# Computed net spin moments per atom for crystals that contain yttrium

The table covers 9 crystals that contain yttrium. Their net spin moments per atom were obtained from calculations with r2SCAN in the unnamed plane-wave code. Structure relaxation was done separately, with PBE, before these calculations. Mean atomic masses are taken from the chemical formula, not calculated.

```
crystal,structure,net moment per atom (μB),mean atomic mass (u)
GdYBi2,R-3m,1.752,166
GdYP2,R-3m,1.749,77
Y2Mn2N3Cl3,P-6m2,0.733,44
YZr2V,P3m1,0.547,81
RbYCr2O6,P4/mmm,0.400,37
CsYCr2O6,P4/mmm,0.400,42
Ba2YNi4O8,Cmmm,0.256,48
RbYV2O6,P4/mmm,0.200,37
Y2ScTiO6,I4/m,0.086,37
```

GdYBi2 marks the upper end of the net spin moment per atom range with 1.752 μB, and Y2ScTiO6 the lower end with 0.086 μB. Crystals with a larger net spin moment per atom tend to have a higher mean atomic mass as well. Compare RbYCr2O6 and Ba2YNi4O8: net spin moment per atom 0.400 μB and 0.256 μB, mean atomic mass 37 u and 48 u. Despite the larger net spin moment per atom, RbYCr2O6 has the lower mean atomic mass. GdYBi2 and GdYP2 are close in net spin moment per atom, at 1.752 μB and 1.749 μB, yet their mean atomic mass differs markedly, 166 u for GdYBi2 and 77 u for GdYP2.